Table of Young's modulus, density and bulk modulus for crystals of space group Pm

This entry collects Young's modulus, density and bulk modulus for 9 crystals of space group Pm. The values come from MACE-MPA-0 calculations carried out in MACE.

```
crystal        Young's modulus (GPa)  density (g/cm³)  bulk modulus (GPa)
ZnSiH2O4                         190             4.24               107.6
Co3PdSi2Ge2                      188             7.63               163.3
Co2IrRuSi4                       243             8.42               186.1
Ga3InSbAs2P                       66             5.00                52.5
NbVCN                            290             6.86               315.3
Zr4HfAlN6                        327             7.78               241.3
AlGa2InBi2As2                     49             5.90                44.1
Fe2CuPtB4                        179             9.65               233.7
Ni3RuSi2Ge2                      180             7.45               153.6
```

In terms of bulk modulus, NbVCN comes top with 315.3 GPa and AlGa2InBi2As2 bottom with 44.1 GPa. As a rule, though not always, a higher bulk modulus comes with a higher Young's modulus. Fe2CuPtB4 does not follow this pattern: its bulk modulus is higher than that of ZnSiH2O4 (233.7 GPa against 107.6 GPa), yet its Young's modulus is lower (179 GPa against 190 GPa).